MACE was used with MACE-MPA-0+D3(BJ) to calculate elastic constant C11 and maximum zone-centre phonon frequency without LO shift. The calculations cover 7 crystals of space group P-4m2 that contain nitrogen. The table below gives the results.

```
crystal,C11 (GPa),"max. phonon at Γ, no LO shift (cm⁻¹)"
NaTiCuN2,173,507
YGaN2,194,576
Al3BP2N2,228,640
YInN2,168,561
YScN2,176,574
KTiCuN2,163,504
YAlN2,236,585
```

Of all crystals in the table, YAlN2 has the highest elastic constant C11, with 236 GPa. KTiCuN2 has the lowest, with 163 GPa. In this table, a higher maximum zone-centre phonon frequency without LO shift tends to go with a higher elastic constant C11. The tendency has exceptions. The tendency does not hold for every pair. For Al3BP2N2, the maximum zone-centre phonon frequency without LO shift is higher than for YAlN2 (640 cm⁻¹ and 585 cm⁻¹), but the elastic constant C11 is lower (228 GPa and 236 GPa). Going down the group in the series YAlN2 236 GPa, YGaN2 194 GPa, YInN2 168 GPa, the elastic constant C11 decreases at every step.